### Results for films that contain titanium: ionisation energy, electron affinity and band gap

We calculate ionisation energy, electron affinity and band gap for 11 films that contain titanium with HSE06, running VASP, and list the results below. The structures come from an earlier relaxation with PBEsol, a different method from the one used here.

| crystal | crystal structure | film | ionisation energy (eV) | electron affinity (eV) | band gap (eV) |
|---|---|---|---|---|---|
| TiC(110) | zinc blende | 10.0 Å | 4.0 | 3.1 | 0.931 |
| TiPtSi(010) | Pnma | 3.8 Å | 4.6 | 4.3 | 0.224 |
| BaSrTiO4(100) | I4mm | 9.8 Å | 4.7 | 1.5 | 3.174 |
| TiSnS4(110) | – | 8 Å, S at the surface | 6.6 | 5.2 | 1.399 |
| ZrTiO4(001) | P2/c | 7.6 Å | 7.1 | 3.1 | 3.973 |
| Ti3S2O4(001) | – | 7 Å, S at the surface | 7.5 | 5.4 | 2.057 |
| TiO2(110) | I4_1/amd | 6.7 Å | 7.5 | 3.8 | 3.687 |
| Zr5Ti5Se2O18(100) | – | 10 Å, Se at the surface | 7.7 | 4.2 | 3.473 |
| Ti3SO5(001) | – | 14 Å, S at the surface | 7.9 | 4.7 | 3.143 |
| HfTiO4(100) | – | 8 Å, O at the surface | 7.9 | 3.3 | 4.637 |
| TiGe2O6(001) | C2 | 5.8 Å | 8.3 | 4.1 | 4.200 |

- HfTiO4(100) has the largest band gap in the table, at 4.637 eV, and TiPtSi(010) the smallest, at 0.224 eV.
- The ionisation energy and the band gap tend to rise together here: a higher ionisation energy usually comes with a larger band gap.
- Ti3SO5(001) and ZrTiO4(001) do not fit the tendency. With the higher ionisation energy (7.9 eV against 7.1 eV), Ti3SO5(001) still has the smaller band gap (3.143 eV against 3.973 eV).
- Mean band gap: 3.543 eV for the 8 crystals that contain oxygen, 0.851 eV for all others.